# A table of degrees of spin polarisation near the Fermi level for crystals that contain cobalt

Using SIESTA with LDA, the degrees of spin polarisation near the Fermi level were calculated for 6 crystals that contain cobalt, and the table below gives the values. Before these calculations, all structures were relaxed with PBEsol. Unlike the other columns, the mean atomic mass is not calculated but follows directly from the formula.

| crystal | mean atomic mass (u) | degree of spin polarisation (%) |
|---|---|---|
| Al2Co2Ag (R-3m) | 55.9 | 53.4 |
| CoNi (P4/mmm) | 58.8 | 69.9 |
| CoRuSiGe (P2_1) | 65.2 | 13.9 |
| Co2Pd2SiGe (P-6m2) | 71.9 | 16.2 |
| HfCo2Sn (Heusler) | 103.8 | 27.3 |
| MnCo2Pt5 (Cmmm) | 143.5 | 9.7 |

At one end of the range lies CoNi, with a degree of spin polarisation near the Fermi level of 69.9 %. At the other lies MnCo2Pt5, with 9.7 %. On the whole, a higher degree of spin polarisation near the Fermi level goes with a lower mean atomic mass in this table. HfCo2Sn and CoRuSiGe run against this tendency: the degree of spin polarisation near the Fermi level of HfCo2Sn is higher (27.3 % against 13.9 %), yet its mean atomic mass is higher (103.8 u against 65.2 u).